Table of refractive index at 193 nm and refractive index at 589 nm for crystals of two elements

Below are 11 crystals of two elements with their refractive index at 193 nm and refractive index at 589 nm. I computed every value in VASP 6.6.1 at the LAK level.

| crystal | structure | refractive index at 193 nm | refractive index at 589 nm |
|---|---|---|---|
| NiGe | Pnma | 1.176 | 3.285 |
| Al2Mo3 | P4/mbm | 1.395 | 3.503 |
| Ga2Mo3 | P4/mbm | 1.441 | 3.380 |
| SiO2 | P3_221 | 1.661 | 1.537 |
| MgO | rock salt | 1.921 | 1.671 |
| TeO2 | P4_12_12 | 1.952 | 2.308 |
| TiO2 | I4_1/amd | 1.969 | 2.600 |
| Hf5Si3 | P6_3/mcm | 2.139 | 3.589 |
| Ti5Si3 | P6_3/mcm | 2.156 | 3.208 |
| Mo3P2 | P4/mbm | 2.281 | 2.652 |
| MgSe | rock salt | 2.501 | 2.457 |

In this table I see no clear relation between the refractive index at 193 nm and the refractive index at 589 nm.